Table of electron affinity and minimum direct gap, sheets that contain magnesium

For 6 sheets that contain magnesium, the electron affinity and minimum direct gap were calculated with LDA in CP2K. The values are given below.

| crystal | form | electron affinity (eV) | minimum direct gap (eV) |
|---|---|---|---|
| Mg2ZnCl6 | single layer | 3.2 | 5.2 |
| MgCdCl4 | 2 layers | 4.2 | 4.0 |
| MgZnCl4 | single layer | 3.4 | 4.8 |
| MgSnO2 | single layer | 3.5 | 2.3 |
| MgCl2 | 2 layers | 3.2 | 5.4 |
| MgAl2H8 | 2 layers | 3.3 | 4.6 |

A larger minimum direct gap tends to go with a smaller electron affinity, though not in every case. MgCdCl4 and MgSnO2 run against this. MgCdCl4 has the larger minimum direct gap (4.0 eV against 2.3 eV), but its electron affinity, 4.2 eV, is larger than the 3.5 eV of MgSnO2.